## Minimum direct gap and elastic constant C12 in crystals that contain oxygen

This table covers 13 crystals that contain oxygen. It shows minimum direct gap and elastic constant C12. Each value is an rVV10 result from VASP 6.6.1.

```
crystal           structure  minimum direct gap (eV)  C12 (GPa)
HfO2               I4_1/amd                    4.625      99.27
MgH2O2                P-3m1                    4.198      47.58
HfPbO3     cubic perovskite                    2.372      89.68
PbZrO3     cubic perovskite                    2.329      87.33
TiSnPb2O6              P4mm                    2.297     101.73
SnO                  P4/nmm                    1.990      80.13
MgSnO2                 P4mm                    1.946      76.43
SnPbO3     cubic perovskite                    1.892      89.72
BaTiO3     cubic perovskite                    1.821     106.95
ZnSnO2                 P4mm                    1.795      86.63
SnO2               I4_1/amd                    1.359      66.49
BaSnO2                 P4mm                    1.298      82.45
BaSiO3     cubic perovskite                    0.983     141.70
```

At the top of the range is BaSiO3, with the highest elastic constant C12: 141.70 GPa. At the bottom is MgH2O2, with 47.58 GPa. No clear link between elastic constant C12 and minimum direct gap appears here. A mean elastic constant C12 of 110.37 GPa holds for the 3 crystals that contain barium. The remaining crystals average 82.50 GPa.